## Crystals of space group P4/mmm that contain oxygen: minimum optical phonon frequency, maximum zone-centre phonon frequency without LO shift and volume per atom

Calculations with PET-OMat-S in UPET 0.3.1 provided the minimum optical phonon frequency, maximum zone-centre phonon frequency without LO shift and volume per atom for the 8 crystals of space group P4/mmm that contain oxygen in the following table. From the formula alone follows the mean atomic mass, so this column is not a calculated result.

```
crystal	min. optical phonon at Γ (cm⁻¹)	mean atomic mass (u)	max. phonon at Γ, no LO shift (cm⁻¹)	volume per atom (Å³)
Sr2CrCuO4	115.2	44.3	553	14.00
Sr2CrAgO4	72.1	49.9	580	14.94
BaSrTa2O6	60.5	68.3	643	13.74
Sr2CrAuO4	-30.5	61.0	575	15.07
CdCuO2	-62.8	52.0	469	11.87
BaCaSn2O6	-139.6	51.1	735	14.06
ScTaPb2O6	-143.7	73.6	733	13.77
La2YAlO6	-264.8	49.0	820	13.62
```

Where the maximum zone-centre phonon frequency without LO shift is higher, the minimum optical phonon frequency is in most cases lower. One case against the tendency: Sr2CrAgO4, with a higher maximum zone-centre phonon frequency without LO shift than CdCuO2 (580 cm⁻¹ against 469 cm⁻¹), has a minimum optical phonon frequency of 72.1 cm⁻¹, which is higher than the −62.8 cm⁻¹ of CdCuO2. Replacing one element by the next heavier member of its group does not move the maximum zone-centre phonon frequency without LO shift consistently one way: Sr2CrCuO4 553 cm⁻¹, Sr2CrAgO4 580 cm⁻¹, Sr2CrAuO4 575 cm⁻¹.

A negative value in the frequency columns marks an imaginary frequency. Such a value shows that the structure, in this form, is not stable.